### Results for point defects in crystals that contain aluminium: distance to the site's neighbours and change in volume per atom

For 18 point defects in crystals that contain aluminium, the distance to the site's neighbours and change in volume per atom were calculated with MACE-MPA-0, using MACE. The results are given in the table below.

| crystal | crystal structure | defect | mean distance to neighbours (Å) | change in volume (%) |
|---|---|---|---|---|
| Ta3Al2Mo3C4 | P3m1 | 16.7% Nb | 2.20 | 1.0 |
| AlGaPN | P3m1 | 12.5% O, +0.8% biaxial strain in the (0001) plane | 2.15 | -0.1 |
| Al2In2SbAs3 | R3m | Hg-doped, cell of 32 atoms | 2.73 | 1.4 |
| AlInO3 | R32 | 25% Sn | 2.14 | 0.5 |
| Ti2AlN | P6_3/mmc | 6.25% Pb | 2.52 | 2.4 |
| AlN | rock salt | 3.7% C | 2.01 | 1.1 |
| Al4Bi2O9 | Pbam | F-doped, cell of 30 atoms | 1.91 | 1.1 |
| Al3Cu | C2/m | 2.08% Ga | 2.82 | 0.1 |
| HfAl2 | P6_3/mmc | Zr-doped, cell of 36 atoms | 3.14 | 0.2 |
| GaAlP2 | R3m | Ni-doped, cell of 28 atoms | 2.23 | -1.6 |
| LaAl2BiO6 | R32 | Ti-doped, cell of 40 atoms | 2.06 | -1.2 |
| Al2O3 | R-3c | Zr-doped, cell of 40 atoms | 2.10 | 3.2 |
| AlGaIn2O6 | P-6m2 | Pb-doped, cell of 30 atoms | 2.30 | 1.7 |
| AlCuRu | half-Heusler | Cd-doped, cell of 24 atoms | 2.52 | 1.8 |
| AlGaAsN | P3m1 | 25% Zn | 1.99 | -2.0 |
| AlInSbAs | P3m1 | Sn-doped, cell of 36 atoms | 2.73 | 0.0 |
| Al3Ir | P6_3/mmc | 1.85% Ga | 2.76 | 0.1 |
| NbAl3 | I4/mmm | Zr-doped, cell of 36 atoms | 2.84 | 1.1 |

The distance to the site's neighbours ranges from 1.91 Å for F-doped Al4Bi2O9 to 3.14 Å for Zr-doped HfAl2. In this set of crystals, the distance to the site's neighbours does not follow the change in volume per atom in any recognizable way.